**Crystals that contain calcium and their calculated mean nearest-neighbour distance, elastic constant C12 and elastic constant C33**

This table contains the mean nearest-neighbour distance, elastic constant C12 and elastic constant C33 of 10 crystals that contain calcium. All values were obtained from calculations with MACE-MPA-0 in MACE.

```
crystal     structure  mean nearest-neighbour distance (Å)  C12 (GPa)  C33 (GPa)
Ca4Te3Se        P-4m2                               2.9924       62.2       8.44
CaIn2Si2         P4mm                               2.7994       19.3      37.54
CsCaI2Cl       P4/mmm                               3.1730        6.6      45.31
Ca2ZnCl2O2     I4/mmm                               2.3495       83.5      58.13
BaCaCu2Se4     P4/mmm                               2.6647       42.1      67.05
CaSnO2            R3m                               2.2043       81.0     105.67
BaCaCd2O4      P4/mmm                               2.3358      114.8     124.08
SrCaRu2O6      P4/mmm                               2.1332      146.0     241.48
CaTa3Pb2O9     P4/mmm                               2.1733      114.1     321.21
SrCaTa2O6      P4/mmm                               2.1818      103.0     364.85
```

Of the crystals in the table, CsCaI2Cl has the largest mean nearest-neighbour distance (3.1730 Å) and SrCaRu2O6 the smallest (2.1332 Å). The elastic constant C33 and the mean nearest-neighbour distance tend to move in opposite directions: crystals with a higher elastic constant C33 mostly show a smaller mean nearest-neighbour distance. SrCaTa2O6 departs from this tendency: its elastic constant C33 is higher than that of SrCaRu2O6 (364.85 GPa against 241.48 GPa), yet its mean nearest-neighbour distance is larger (2.1818 Å against 2.1332 Å). The present calculations say nothing about whether each crystal can be synthesised, and certain of them exist only on paper.